# Calculated ionisation energy, electron affinity and minimum direct gap of films with (111) faces

The table below lists the ionisation energy, electron affinity and minimum direct gap of 10 films with (111) faces, calculated with HSE06@PBE in GPAW 26.7.0. All geometries come from an earlier relaxation with PBE.

```
crystal,crystal structure,film,ionisation energy (eV),electron affinity (eV),minimum direct gap (eV)
C(111),diamond,"14.4 Å, H-capped",4.0,0.715,3.3
Li2Te(111),antifluorite,11.3 Å,5.0,1.526,3.8
PbF2(111),fluorite,10.4 Å,7.9,2.262,5.7
Rb2TeCl6(111),Fm-3m,6.1 Å,6.7,3.162,3.8
Si(111),diamond,"9.5 Å, H-capped",5.2,3.419,2.4
Cs2SnCl6(111),Fm-3m,12.4 Å,7.9,3.797,4.1
K2PtCl6(111),Fm-3m,17.3 Å,7.8,4.546,3.3
Cd3Br2F4(111),–,"10 Å, Br at the surface",7.9,4.817,3.1
CdF2(111),–,"10 Å, F at the surface",10.0,4.850,5.4
Cd3Cl2F4(111),–,"10 Å, Cl at the surface",9.2,5.029,4.1
```

- Ionisation energy and electron affinity tend to rise together here, with some exceptions.
- Against the tendency, PbF2(111) shows a higher ionisation energy than Si(111) (7.9 eV vs. 5.2 eV), while its electron affinity is smaller (2.262 eV vs. 3.419 eV).
- With an ionisation energy of 7.9 eV for PbF2(111) and 7.8 eV for K2PtCl6(111), the two are close in ionisation energy. Their electron affinities, 2.262 eV and 4.546 eV, are not.
- Of all entries, CdF2(111) has the highest ionisation energy at 10.0 eV, while C(111) has the lowest at 4.0 eV.